This table covers 14 crystals of space group Imm2. Its columns give the maximum zone-centre phonon frequencies without LO shift. The numbers come from SevenNet-l3i5+D3(BJ) calculations run in SevenNet. One column is different from the others. The mean atomic mass comes from the formula, not from the calculations.

```
crystal    mean atomic mass (u)  max. phonon at Γ, no LO shift (cm⁻¹)
ScAlInN3                  38.13                                604.13
B5SbAs2P2                 38.76                                714.54
ZrTiPb2O6                 64.95                                793.72
HfSi2GeO8                 36.27                                908.49
In7As3P3N                 81.10                                384.07
SrCaHf2O6                 58.07                                801.72
BaTi2SnO6                 44.78                                762.57
Sc2CO5                    22.74                               1543.22
ZnSiO3                    28.29                                846.33
ZrSi2GeO8                 29.00                                901.86
SrCaZr2O6                 40.61                                783.33
MgSc2PbO6                 41.74                                658.66
TaNbP2                    83.95                                342.14
MgSc2HfO6                 38.87                                686.06
```

Let us start with the maximum zone-centre phonon frequency without LO shift. Sc2CO5 has the highest maximum zone-centre phonon frequency without LO shift in the table, at 1543.22 cm⁻¹. TaNbP2 has the lowest, at 342.14 cm⁻¹. Now compare the mean atomic mass with the maximum zone-centre phonon frequency without LO shift. Crystals with a higher mean atomic mass mostly have a lower maximum zone-centre phonon frequency without LO shift. This is a tendency, not a strict rule. Not every crystal follows this trend. Compare ZrTiPb2O6 with ScAlInN3. ZrTiPb2O6 has the higher mean atomic mass of the two, 64.95 u against 38.13 u. Yet its maximum zone-centre phonon frequency without LO shift is higher, 793.72 cm⁻¹ against 604.13 cm⁻¹. Some crystals contain phosphorus. There are 3 of them. On average, their maximum zone-centre phonon frequency without LO shift is 480.25 cm⁻¹. For the others, the average is 844.55 cm⁻¹.